# Calculated minimum direct gap and formation energy for crystals that contain gallium

Here are 8 crystals that contain gallium together with their minimum direct gap and formation energy. These values are calculated, not measured: the method is LDA, and the program is VASP. Note the difference in kind here: the mean atomic mass comes from the formula alone, not from the calculations.

```
crystal             minimum direct gap (eV)  formation energy (eV/atom)  mean atomic mass (u)
LiGaO2 (P6_3/mmc)                     3.042                      -2.128                    27
Lu2ScGaO6 (P-6m2)                     2.813                      -3.493                    56
Al3GaAsP3 (R3m)                       1.667                      -0.514                    40
Ga6AsP5 (P-4m2)                       1.335                      -0.396                    54
GaP (wurtzite)                        1.300                      -0.408                    50
Al2Ga2InAs5 (Imm2)                    0.704                      -0.342                    68
Ga3Ru (P4_2/mnm)                      0.691                      -0.364                    78
AlGaSbP (Pm)                          0.419                      -0.272                    62
```

The largest minimum direct gap in the table belongs to LiGaO2 (3.042 eV). The smallest belongs to AlGaSbP (0.419 eV). Comparing the columns, crystals with a larger minimum direct gap mostly have a lower formation energy. An exception appears with LiGaO2 and Lu2ScGaO6. Although LiGaO2 has the larger minimum direct gap (3.042 eV against 2.813 eV), its formation energy of -2.128 eV/atom is higher than the -3.493 eV/atom of Lu2ScGaO6. Splitting the table helps here. The 3 crystals that contain aluminium average 0.930 eV in minimum direct gap, while the rest average 1.836 eV.